Results for crystals of four elements: mean nearest-neighbour distance and band gap

I ran r2SCAN calculations in VASP 6.6.1 for 8 crystals of four elements, and the table gives the resulting mean nearest-neighbour distance and band gap. Whether all of these crystals can be made was not something the calculations could show, and a few exist only on paper.

| crystal | structure | mean nearest-neighbour distance (Å) | band gap (eV) |
|---|---|---|---|
| Cs2Cd2I5Br | I4/mmm | 3.17 | 0.229 |
| ScZr5GaTe2 | Amm2 | 2.85 | 0.000 |
| AlIn2Sb2As | P3m1 | 2.65 | 0.000 |
| Al2In2SbAs3 | Amm2 | 2.55 | 0.653 |
| Nb3Ag2TeS6 | Amm2 | 2.49 | 0.000 |
| Hf2Ti2AlN3 | P6_3/mmc | 2.25 | 0.000 |
| Ti2NbW3N6 | P3m1 | 2.17 | 0.000 |
| NaAuRe2O8 | I-4 | 1.87 | 1.508 |

In terms of mean nearest-neighbour distance, Cs2Cd2I5Br was at the top with 3.17 Å and NaAuRe2O8 at the bottom with 1.87 Å. I could not see any clear link between the mean nearest-neighbour distance and the band gap in these results.